**Computed electron affinity and ionisation energy for a set of sheets that contain sulfur**

This table contains 8 sheets that contain sulfur. For each, the electron affinity and ionisation energy were calculated with LDA in GPAW 26.7.0. Structural relaxation was done in advance, with r2SCAN+D3(BJ).

\begin{tabular}{lrrr}
\hline
crystal & form & electron affinity (eV) & ionisation energy (eV) \\
\hline
HfSnS4 & 2 layers & 6.6 & 6.7 \\
ZrHfSe2S2 & 2 layers & 5.5 & 6.0 \\
HfS3 & 2 layers & 5.2 & 6.0 \\
PtSnSe2S2 & 3 layers & 5.1 & 6.0 \\
SiS & 2 layers & 5.0 & 5.0 \\
WS3 & 2 layers & 4.9 & 6.0 \\
WS2 & 4 layers & 4.3 & 5.4 \\
W2TeS3 & 2 layers & 3.7 & 4.5 \\
\hline
\end{tabular}

The ionisation energy is highest for HfSnS4, at 6.7 eV, and lowest for W2TeS3, at 4.5 eV. Crystals with a higher ionisation energy tend to have a larger electron affinity. Compared with SiS, WS3 has a higher ionisation energy (6.0 eV against 5.0 eV) but an electron affinity that is smaller (4.9 eV against 5.0 eV). This pair runs against the tendency. A mean ionisation energy of 6.2 eV is found for the 3 crystals that contain hafnium, compared with 5.4 eV for the rest.